Set out below are the Fermi velocity and density of states near the Fermi level of 15 crystals that contain silicon. Every value was calculated with VASP 6.6.1, using optB86b-vdW. The calculations start from structures that had been relaxed with PBEsol.

| crystal | mean Fermi velocity (×10⁵ m/s) | DOS within 0.2 eV of the Fermi level (states/eV per atom) |
|---|---|---|
| Si2GeC (R3m) | 7.71 | 0.2 |
| ZrSiN2 (P4/mmm) | 7.27 | 0.4 |
| Re2Si (I4/mmm) | 6.51 | 0.4 |
| LaPt2Si (R-3m) | 6.19 | 0.4 |
| LaPd2Si (R-3m) | 5.71 | 0.5 |
| TiNbSi2 (Immm) | 5.45 | 0.5 |
| Ta2SiC (R-3m) | 5.24 | 0.6 |
| VSi2 (I4/mmm) | 5.01 | 0.4 |
| Nb2SiC (R-3m) | 4.89 | 0.7 |
| RuSi2 (I4/mmm) | 4.87 | 0.6 |
| WSiC2 (P3m1) | 4.55 | 0.3 |
| Ti2SiC (R-3m) | 4.06 | 0.5 |
| LaCo2Si (R-3m) | 2.42 | 0.8 |
| CoMoSi (half-Heusler) | 1.85 | 1.3 |
| VNiSi (half-Heusler) | 1.43 | 1.3 |

On the whole, crystals with a higher Fermi velocity have a lower density of states near the Fermi level, though the tendency is not without exceptions. Compare LaPd2Si with WSiC2: the Fermi velocity is higher for LaPd2Si (5.71 ×10⁵ m/s, against 4.55 ×10⁵ m/s), whereas the density of states near the Fermi level is higher (0.5 states/eV per atom, against 0.3 states/eV per atom).

Likewise, Nb2SiC has a higher Fermi velocity than Ti2SiC (4.89 ×10⁵ m/s and 4.06 ×10⁵ m/s respectively), but the density of states near the Fermi level of Nb2SiC, at 0.7 states/eV per atom, is higher than that of Ti2SiC, at 0.5 states/eV per atom. At 7.71 ×10⁵ m/s, the Fermi velocity of Si2GeC is the highest in the table, whereas that of VNiSi, at 1.43 ×10⁵ m/s, is the lowest.